Density and volume per atom of crystals of space group Pnma

This entry gives density and volume per atom for 16 crystals of space group Pnma. The values come from PBEsol calculations in VASP 6.6.1.

| crystal | density (g/cm³) | volume per atom (Å³) |
|---|---|---|
| HF | 1.83 | 9.1 |
| TiB | 4.68 | 10.4 |
| Ni2Ge | 9.19 | 11.4 |
| NiSi | 6.10 | 11.8 |
| GdScO3 | 6.79 | 12.2 |
| RuMoP | 9.52 | 13.3 |
| Al3Ni | 4.04 | 14.4 |
| ZrP2 | 5.22 | 16.2 |
| ZrAs2 | 7.16 | 18.6 |
| PdSn | 9.85 | 19.0 |
| GeS | 4.44 | 19.6 |
| GeSe | 5.72 | 22.0 |
| Sb2S3 | 4.78 | 23.6 |
| Bi2S3 | 7.04 | 24.3 |
| BaZrS3 | 4.41 | 24.4 |
| Rb | 1.57 | 90.3 |

The volume per atom does not follow the density in any clear way in these data. For density: take the mean atomic mass in u, divide by the volume per atom in Å³, and multiply by 1.6605. The result is in g/cm³. For density, the top value is 9.85 g/cm³, for PdSn. The bottom value is 1.57 g/cm³, for Rb.